The table lists the surface energy and work function of 11 films that contain silver, as calculated with PBEsol in GPAW.

```
crystal        crystal structure    film  surface energy (J/m²)  work function (eV)
Li2ScAg2(110)               C2/m   6.9 Å                    1.0               2.877
Ag2Pd(100)                  C2/m   8.5 Å                    1.5               4.568
ScAg(110)              CsCl type   9.6 Å                    1.3               3.669
ScAlAg2(110)             Heusler   9.2 Å                    1.4               4.071
Ti2ZnAg(110)              P4/mmm   4.0 Å                    1.7               4.039
GaCoAgAu(110)               P4mm   6.1 Å                    1.3               4.728
AgO(001)                  I4_1/a   6.9 Å                    0.8               4.564
NiAg(110)              CsCl type  12.7 Å                    1.5               4.831
AgAu6(001)                  C2/m  19.1 Å                    1.2               5.081
Li2CdAg(110)               F-43m   9.1 Å                    0.9               3.839
LuYAgOs(110)               F-43m   4.8 Å                    1.3               3.285
```

Among the listed crystals, the work function is largest for AgAu6(001), at 5.081 eV, and smallest for Li2ScAg2(110), at 2.877 eV. In this table, surface energy and work function do not appear to be related in any clear way.